Below are the c-axis lattice thermal conductivity at 300 K, elastic constant C12 and elastic constant C44 of 9 crystals that contain copper, each calculated with PET-MAD-S 1.6 using UPET 0.3.1.

| crystal | structure | c-axis lattice thermal conductivity at 300 K (W/(m K)) | C12 (GPa) | C44 (GPa) |
|---|---|---|---|---|
| InCuO2 | R-3m | 25.59 | 77 | 17.67 |
| Cu2AgSbSe4 | I-42m | 1.00 | 55 | 20.66 |
| Tl2CuAgTe4 | I-4 | 2.78 | 37 | 20.99 |
| Cu2AgAsSe4 | I-42m | 1.16 | 57 | 22.82 |
| CuScO2 | P6_3/mmc | 31.96 | 68 | 24.35 |
| Cu2AgPSe4 | I-42m | 0.79 | 56 | 25.80 |
| CuGeAsS | R3m | 8.21 | 48 | 29.03 |
| CuGeAsSe | R3m | 9.40 | 48 | 29.03 |
| GaCuSe2 | I-42d | 6.63 | 52 | 38.42 |

Of all entries, CuScO2 shows the highest c-axis lattice thermal conductivity at 300 K, 31.96 W/(m K). At the other end is Cu2AgPSe4, with 0.79 W/(m K). In this table, the elastic constant C12 and the c-axis lattice thermal conductivity at 300 K show no clear relation. Replacing one element by the next in its group does not move the c-axis lattice thermal conductivity at 300 K in a single direction: Cu2AgPSe4 0.79 W/(m K), Cu2AgAsSe4 1.16 W/(m K), Cu2AgSbSe4 1.00 W/(m K). Mean c-axis lattice thermal conductivity at 300 K: 1.43 W/(m K) for the 4 crystals that contain silver, 16.36 W/(m K) for all others.